**Minimum direct gap, surface energy, electron affinity and ionisation energy of films that contain gallium**

The table lists the minimum direct gap, surface energy, electron affinity and ionisation energy of 14 films that contain gallium. All values were calculated with PBE in VASP 6.6.1.

| crystal | crystal structure | film | minimum direct gap (eV) | surface energy (J/m²) | electron affinity (eV) | ionisation energy (eV) |
|---|---|---|---|---|---|---|
| ScGaN2(11-20) | P3m1 | 6.7 Å | 1.91 | 1.3 | 2.6 | 4.496 |
| Ga4InP5(100) | Imm2 | 5.9 Å | 0.81 | 0.7 | 4.8 | 5.378 |
| Ga5As2P3(11-20) | R3m | 5.9 Å | 0.66 | 0.7 | 4.8 | 5.243 |
| GaInAsP(010) | Cm | 8.3 Å | 1.17 | 0.5 | 3.9 | 5.075 |
| Al3Ga2InSb6(100) | C2 | 6.7 Å | 0.39 | 0.5 | 4.6 | 4.921 |
| Ga4SbAs2P(010) | Cm | 10.3 Å | 0.78 | 0.5 | 4.1 | 4.868 |
| GaInP2(11-20) | P3m1 | 8.1 Å | 1.66 | 0.5 | 3.8 | 5.426 |
| AlGa2Sb3(100) | Imm2 | 8.8 Å | 0.83 | 0.5 | 3.9 | 4.640 |
| Ga3As2P(100) | Imm2 | 4.0 Å | 1.83 | 0.5 | 3.7 | 5.335 |
| Ga4As3P(010) | Cm | 4.0 Å | 1.80 | 0.5 | 3.7 | 5.305 |
| Ga2SiTe(11-20) | P3m1 | 8.3 Å | 0.94 | 0.4 | 4.0 | 4.893 |
| AlGaIn2As4(010) | Cm | 4.2 Å | 1.77 | 0.4 | 3.6 | 5.251 |
| GaSb(110) | zinc blende | 4.4 Å | 1.27 | 0.4 | 3.9 | 4.821 |
| Ga2Se3(010) | Cc | 12.0 Å | 1.28 | 0.3 | 4.2 | 5.446 |

The highest ionisation energy in the table belongs to Ga2Se3(010) (5.446 eV). The lowest ionisation energy belongs to ScGaN2(11-20) (4.496 eV). The minimum direct gap does not follow the ionisation energy in any clear way here. Ga5As2P3(11-20) and AlGaIn2As4(010) have nearly the same ionisation energy, 5.243 eV and 5.251 eV. Their minimum direct gaps differ clearly: 0.66 eV and 1.77 eV.